### Volume per atom and density in crystals of space group P4/nmm

Using MACE 0.3.16 and MACE-MPA-0, I worked out the volume per atom and density of 10 crystals of space group P4/nmm. The results are gathered in the table. The mean atomic mass is not a result of the calculations. I read it off the formula.

| crystal | volume per atom (Å³) | mean atomic mass (u) | density (g/cm³) |
|---|---|---|---|
| IrRu | 14.19 | 146.6 | 17.2 |
| LaIO | 27.85 | 93.9 | 5.6 |
| LuTiSi | 19.33 | 83.6 | 7.2 |
| HfSiS | 16.55 | 79.5 | 8.0 |
| HfCoNiSi2 | 13.57 | 70.5 | 8.6 |
| YTiGe | 20.90 | 69.8 | 5.5 |
| TiGe | 16.45 | 60.2 | 6.1 |
| BaSrZrHfO6 | 14.82 | 59.1 | 6.6 |
| NaMnAs | 19.50 | 50.9 | 4.3 |
| LiZrSiAs | 16.77 | 50.3 | 5.0 |

LaIO has the largest volume per atom here (27.85 Å³), while HfCoNiSi2 sits at the other end with 13.57 Å³. The density and the volume per atom largely move against each other: the higher the one, the smaller the other, as a rule.

The rule does not hold for LaIO compared with NaMnAs. Its density is higher (5.6 g/cm³ versus 4.3 g/cm³), but its volume per atom is larger (27.85 Å³ versus 19.50 Å³). Why is LaIO denser than NaMnAs when its volume per atom is larger? Its atoms are heavier on average, 93.9 u compared with 50.9 u. Density is simply the mean atomic mass divided by the volume per atom, and here the mass wins.